# Calculated density and mean nearest-neighbour distance of crystals of space group C2/m that contain nitrogen

Each row gives one of 9 crystals of space group C2/m that contain nitrogen. The columns hold the density and mean nearest-neighbour distance, as calculated with PBEsol in VASP.

```
crystal,density (g/cm³),mean nearest-neighbour distance (Å)
Y2Sc5N7,4.9,2.248
YInBN3,5.8,1.809
ZrTi6N7,5.8,2.088
ScInN2,6.5,2.261
ZrHfTi2N4,8.4,2.161
Hf2Ti3N5,9.3,2.128
ZrTaNb4N6,9.4,2.179
WMo2N3,11.7,2.157
WMoN2,12.9,2.158
```

Of all entries, ScInN2 shows the largest mean nearest-neighbour distance (2.261 Å). The smallest mean nearest-neighbour distance belongs to YInBN3 (1.809 Å). The density and the mean nearest-neighbour distance show no clear relation in this table.